We calculated the mean nearest-neighbour distance and density of 7 crystals that contain arsenic with PET-OMAD-S in UPET 0.3.1. The table gives the values. Unlike the other columns, the mean atomic mass did not come from the calculations. It followed directly from the formula.

```
crystal       structure  mean atomic mass (u)  mean nearest-neighbour distance (Å)  density (g/cm³)
Ga3InAs3N          Pmm2                  70.3                                2.228            5.666
Al2GaInSb3As         Pm                  84.8                                2.587            4.941
Mg2AsBr            R-3m                  50.9                                2.730            3.763
Ba2Mg4BiAs3          Cm                  80.6                                2.838            4.747
AlB2AsP2           Imm2                  30.9                                2.064            3.472
AlAs           P4_2/mnm                  51.0                                2.444            3.525
GaInSbAs           C2/m                  95.3                                2.825            7.034
```

GaInSbAs gave the highest density of all the crystals listed (7.034 g/cm³), and AlB2AsP2 gave the lowest density (3.472 g/cm³). Crystals with a higher mean atomic mass mostly had a higher density as well. Against this tendency, Al2GaInSb3As had a higher mean atomic mass than Ga3InAs3N (84.8 u against 70.3 u) but a density that was lower (4.941 g/cm³ against 5.666 g/cm³). Since density is mean atomic mass over volume per atom, the larger volume per atom of Al2GaInSb3As (28.5 Å³, compared with 20.6 Å³ for Ga3InAs3N) made it the less dense of the two despite its heavier atoms. The 3 crystals that contain indium had a mean density of 5.880 g/cm³, against 3.877 g/cm³ for the remaining crystals.